### Crystals with the wurtzite structure: effective electron mass and band gap

This page gathers effective electron mass and band gap for 10 crystals with the wurtzite structure. None of these numbers are measured. They come from GLLB-SC calculations run in GPAW 26.7.0. The geometries come from an earlier relaxation with PBEsol.

| crystal | electron mass (mₑ) | band gap (eV) |
|---|---|---|
| MgO | 0.434 | 6.9 |
| BeS | 0.427 | 5.6 |
| AlN | 0.321 | 6.4 |
| MgS | 0.309 | 6.3 |
| MgSe | 0.239 | 5.0 |
| MgTe | 0.209 | 4.6 |
| ZnS | 0.207 | 3.9 |
| GaN | 0.193 | 3.2 |
| CdS | 0.174 | 2.5 |
| ZnSe | 0.126 | 2.4 |

- The band gap ranges from 2.4 eV for ZnSe up to 6.9 eV for MgO.
- Crystals with a larger band gap tend to have a larger effective electron mass as well, though not in every case.
- Compare AlN with BeS: AlN has a larger band gap (6.4 eV versus 5.6 eV), and still its effective electron mass of 0.321 mₑ is smaller than the 0.427 mₑ of BeS.
- The series MgO 6.9 eV, MgS 6.3 eV, MgSe 5.0 eV, MgTe 4.6 eV shows a steady drop in band gap as one element moves down its group.